## Calculation of lattice parameters a for crystals of space group Pmmm that contain ruthenium

Below, 10 crystals of space group Pmmm that contain ruthenium are listed together with their lattice parameters a, which were obtained from PBE calculations in GPAW 26.7.0. Unlike the other columns, the mean atomic mass follows directly from the formula.

| crystal | mean atomic mass (u) | a (Å) |
|---|---|---|
| MnPdPtRu | 114.38 | 3.8382 |
| TaCoRhRu | 110.97 | 3.7804 |
| Ta2Co3Ru3 | 105.24 | 3.7654 |
| Ta2Ni3Ru3 | 105.15 | 3.7404 |
| NbCoRuMo | 87.21 | 3.7171 |
| NbCoNiRu | 77.90 | 3.7115 |
| Ta2Al3Ru3 | 93.26 | 3.0995 |
| Al4CuIrRu2 | 70.73 | 3.0460 |
| RuWO4 | 58.15 | 2.8080 |
| MnRu3 | 89.54 | 2.6753 |

For MnPdPtRu a lattice parameter a of 3.8382 Å was obtained, the largest in the set, and for MnRu3 one of 2.6753 Å, the smallest. Crystals with a larger lattice parameter a tend to have a higher mean atomic mass as well. This tendency is not followed by NbCoRuMo and Ta2Al3Ru3. Although NbCoRuMo has the larger lattice parameter a (3.7171 Å, compared with 3.0995 Å for Ta2Al3Ru3), its mean atomic mass of 87.21 u is lower than the 93.26 u of Ta2Al3Ru3. NbCoNiRu and MnRu3 also depart from the tendency. Although a larger lattice parameter a is obtained for NbCoNiRu (3.7115 Å, compared with 2.6753 Å for MnRu3), its mean atomic mass of 77.90 u is lower than the 89.54 u found for MnRu3.